Calculated elastic constant C33, density and band gap for crystals that contain sulfur

For 13 crystals that contain sulfur, elastic constant C33, density and band gap were calculated with r2SCAN+D3(BJ) using VASP. The results are given below.

```
crystal           C33 (GPa)  density (g/cm³)  band gap (eV)
ReTeS (P6_3mc)         58.7             9.28            0.0
WTeS (P6_3mc)          62.0             8.96            0.7
PtS2 (CdI2 type)       25.6             7.76            0.7
WS2 (R3m)              51.0             7.64            1.2
TaS2 (CdI2 type)       51.3             7.02            0.0
HfS2 (CdI2 type)       37.9             6.05            1.4
HfTiS4 (P3m1)          40.4             4.68            0.6
ZrSeS (P-3m1)          38.7             4.66            0.6
TiSeS (P3m1)           45.4             4.31            0.0
GeS2 (P4_2/nmc)        27.5             3.41            1.6
AlGePS (P3m1)          31.6             3.10            1.1
ZrSi3S8 (P-3m1)        36.2             3.10            0.5
HS (P4_12_12)          17.1             1.74            3.9
```

On the whole, elastic constant C33 follows density. Entries with a higher density mostly show a higher elastic constant C33. Compare PtS2 (density 7.76 g/cm³, elastic constant C33 25.6 GPa) with TiSeS (density 4.31 g/cm³, elastic constant C33 45.4 GPa). Here the crystal with the higher density has the lower elastic constant C33. The largest value of elastic constant C33 is found for WTeS, the smallest for HS. The two values are 62.0 GPa and 17.1 GPa. The density is almost equal for PtS2 (7.76 g/cm³) and WS2 (7.64 g/cm³). The elastic constant C33, however, differs clearly: 25.6 GPa against 51.0 GPa.